We calculated the maximum gap near the Fermi level and change in volume per atom of 6 point defects in crystals that contain carbon with PBEsol. The calculations were run in the unnamed plane-wave code. The results are in the table.

| crystal | crystal structure | defect | max. gap near the Fermi level (eV) | change in volume (%) |
|---|---|---|---|---|
| CuBC4N4 | P-43m | Pb-doped, cell of 40 atoms | 1.856 | 5.401 |
| C | diamond | Br-doped, cell of 54 atoms | 1.952 | 5.025 |
| SiC | R3m | 12.5% O | 0.458 | 1.878 |
| Si3SnC4 | P3m1 | 8.33% In, −1.5% biaxial strain in the (0001) plane | 0.912 | 1.425 |
| HfSiC2 | Cmc2_1 | Sb-doped, +1.5% biaxial strain in the (10-10) plane, cell of 32 atoms | 0.844 | 1.243 |
| CdCN2 | R-3m | 6.25% Ga | 1.951 | −1.268 |

The maximum gap near the Fermi level does not tell us much about the change in volume per atom in this table. There is no clear pattern. The largest maximum gap near the Fermi level belongs to Br-doped C, with 1.952 eV. The smallest maximum gap near the Fermi level belongs to SiC with 12.5% O, with 0.458 eV. For maximum gap near the Fermi level, Br-doped C and CdCN2 with 6.25% Ga are almost equal (1.952 eV and 1.951 eV). For change in volume per atom, they are clearly apart (5.025 % and −1.268 %).